Overview of elastic constant C13, elastic constant C12 and mean nearest-neighbour distance in crystals of space group P3m1

Calculated with PET-OMAD-S in UPET 0.3.1, the elastic constant C13, elastic constant C12 and mean nearest-neighbour distance of 7 crystals of space group P3m1 are collected in the table below.

| crystal | C13 (GPa) | C12 (GPa) | mean nearest-neighbour distance (Å) |
|---|---|---|---|
| BaGaGeH | 26 | 28.2 | 2.1412 |
| InAuSb2 | 51 | 47.1 | 2.6968 |
| Al6AsP5 | 44 | 53.0 | 2.3740 |
| YGa3In2N6 | 92 | 107.1 | 2.0065 |
| ZrHfCN | 75 | 129.2 | 2.2835 |
| TiNbCN | 124 | 173.1 | 2.1893 |
| B3SbAs2N2 | 25 | 175.6 | 1.7688 |

There is no clear link between mean nearest-neighbour distance and elastic constant C13 among these crystals. Averaged over the 4 crystals that contain nitrogen, the elastic constant C13 is 79 GPa. For the rest it is 40 GPa. The highest elastic constant C13 in the table belongs to TiNbCN (124 GPa), the lowest to B3SbAs2N2 (25 GPa).